**Table of surface energy and work function for films that contain silver**

Below are the surface energy and work function for 8 films that contain silver. I obtained every value from LDA calculations run in GPAW 26.7.0.

```
crystal         crystal structure    film  surface energy (J/m²)  work function (eV)
AgAuSn2(10-10)              P-3m1  11.2 Å                  0.839                 4.6
InCdAg(110)                  Fmmm   7.0 Å                  0.858                 4.5
Ag3Hg(111)             Cu3Au type   7.1 Å                  0.938                 4.8
MgAg(10-10)                  R-3m   6.0 Å                  0.993                 4.0
SrAg2Si2(100)              I4/mmm   6.5 Å                  1.198                 4.1
ZnAg3(010)                   C2/m   5.7 Å                  1.341                 4.7
CoAg(11-20)               WC type   9.2 Å                  1.373                 4.7
MgAg2(001)                   Immm  13.3 Å                  1.421                 4.6
```

I find the highest surface energy for MgAg2(001), at 1.421 J/m², and the lowest surface energy for AgAuSn2(10-10), at 0.839 J/m². I looked for a trend between surface energy and work function but found none that is clear in these data.